**Calculated defect formation energy, maximum shift of a host atom and outward shift of the neighbours for nickel vacancies**

Below you'll find 13 nickel vacancies with their defect formation energy, maximum shift of a host atom and outward shift of the neighbours. These are calculated values. The method was PET-OMat-S, run in UPET.

| crystal | crystal structure | defect | defect formation energy (eV) | max. shift of a host atom (Å) | mean outward shift of neighbours (Å) |
|---|---|---|---|---|---|
| NiPdSi2 | P2_1/m | Ni vacancy, cell of 31 atoms | 1.7 | 0.235 | −0.1 |
| Ni2Si | Pnma | Ni vacancy (site 1 of 2), cell of 23 atoms | 0.5 | 0.066 | 0.0 |
| NiPdGe2 | Pmn2_1 | Ni vacancy, cell of 31 atoms | 1.1 | 0.105 | 0.0 |
| ScNi2Si2 | I4/mmm | Ni vacancy, cell of 24 atoms | 1.4 | 0.225 | −0.2 |
| VNi2 | Immm | Ni vacancy, cell of 26 atoms | 2.0 | 0.067 | 0.0 |
| Ni23B6 | Fm-3m | Ni vacancy (next to 4 Ni), cell of 28 atoms | 0.7 | 0.102 | −0.1 |
| AlNiCu | P3m1 | Ni vacancy, cell of 26 atoms | 1.4 | 0.073 | 0.0 |
| Be3Ni | I4/mmm | Ni vacancy, cell of 35 atoms | 1.4 | 0.150 | 0.0 |
| La2NiSi3 | P-6m2 | Ni vacancy, cell of 23 atoms | 1.3 | 0.173 | 0.2 |
| FeNi6Pt | P4/mmm | Ni vacancy (next to 8 Ni and 4 Pt), cell of 31 atoms | 1.3 | 0.077 | 0.0 |
| HfCoNiSi2 | C2/m | Ni vacancy, cell of 29 atoms | 1.2 | 0.262 | −0.2 |
| FeNi6Sb | P4/mmm | Ni vacancy (next to 4 Fe and 8 Ni), cell of 31 atoms | 1.8 | 0.039 | 0.0 |
| Ni3PtSi4 | Pmc2_1 | Ni vacancy (site 1 of 3), cell of 31 atoms | 2.0 | 0.277 | −0.2 |

In this set, the defect formation energy doesn't follow the outward shift of the neighbours in any clear direction.

The defects carry no charge. Their energies count atoms as exchanged with the pure elements.